Films with (11-20) faces that contain oxygen: mean nearest-neighbour distance and minimum direct gap

For 16 films with (11-20) faces that contain oxygen, the mean nearest-neighbour distance and minimum direct gap given here were computed at the PBEsol level using Quantum ESPRESSO 7.5.

| crystal | crystal structure | film | mean nearest-neighbour distance (Å) | minimum direct gap (eV) |
|---|---|---|---|---|
| KClO3(11-20) | R3m | 8.6 Å | 1.756 | 5.3 |
| Al3GaO6(11-20) | R-3 | 7.3 Å | 1.811 | 3.0 |
| AlInCu2O4(11-20) | R-3m | 6.1 Å | 1.859 | 0.4 |
| MgTiO3(11-20) | R-3 | 5.1 Å | 1.882 | 3.3 |
| InCuO2(11-20) | P6_3/mmc | 6.6 Å | 1.889 | 0.4 |
| CdGeO3(11-20) | R-3c | 7.9 Å | 1.932 | 1.0 |
| AlInCdO4(11-20) | R3m | 5.0 Å | 1.939 | 1.1 |
| NaNbO3(11-20) | R3c | 8.2 Å | 1.946 | 2.9 |
| ScZnInO4(11-20) | R3m | 6.8 Å | 1.971 | 1.9 |
| Sc2O3(11-20) | R3m | 8.5 Å | 1.984 | 3.8 |
| CaSb2O6(11-20) | P-31m | 10.5 Å | 2.003 | 1.9 |
| ScInO3(11-20) | P3m1 | 10.1 Å | 2.048 | 1.8 |
| CdSnO3(11-20) | R-3 | 11.0 Å | 2.072 | 1.1 |
| Sc2CO(11-20) | P-6m2 | 3.8 Å | 2.087 | 0.3 |
| NaScO2(11-20) | R-3m | 4.7 Å | 2.108 | 2.5 |
| LaOF(11-20) | R-3m | 6.0 Å | 2.381 | 3.4 |

No clear relation between the mean nearest-neighbour distance and the minimum direct gap is apparent in this table. Among the crystals listed, LaOF(11-20) has the largest mean nearest-neighbour distance, at 2.381 Å, while KClO3(11-20) has the smallest, at 1.756 Å.